**Crystals of space group I-4: minimum direct gaps**

In this exercise we look at 11 crystals of space group I-4. Their minimum direct gaps were calculated with PBEsol, using GPAW, and are listed in the table. The mean atomic mass is not a result of the calculations. It follows directly from the formula.

\begin{tabular}{lrr}
\hline
crystal & mean atomic mass (u) & minimum direct gap (eV) \\
\hline
In2HgS4 & 79.8 & 1.1 \\
Zr2HfGeO8 & 46.8 & 4.3 \\
In2HgSe4 & 106.6 & 0.5 \\
BiAsO4 & 58.0 & 3.3 \\
BeSO4 & 17.5 & 7.3 \\
Zr2HfSiO8 & 43.1 & 4.2 \\
MgIn2Te4 & 109.2 & 1.1 \\
In2HgTe4 & 134.4 & 0.5 \\
MgCdCl4 & 46.4 & 4.0 \\
ScNO4 & 20.5 & 2.9 \\
ScSbO4 & 38.5 & 3.6 \\
\hline
\end{tabular}

On the whole, the minimum direct gap is smaller where the mean atomic mass is higher. The tendency does not hold for Zr2HfGeO8 and ScNO4: Zr2HfGeO8 has the higher mean atomic mass, 46.8 u against 20.5 u, but a larger minimum direct gap, 4.3 eV against 2.9 eV. Averaged over the 4 crystals that contain indium, the minimum direct gap is 0.8 eV, compared with 4.2 eV for the rest.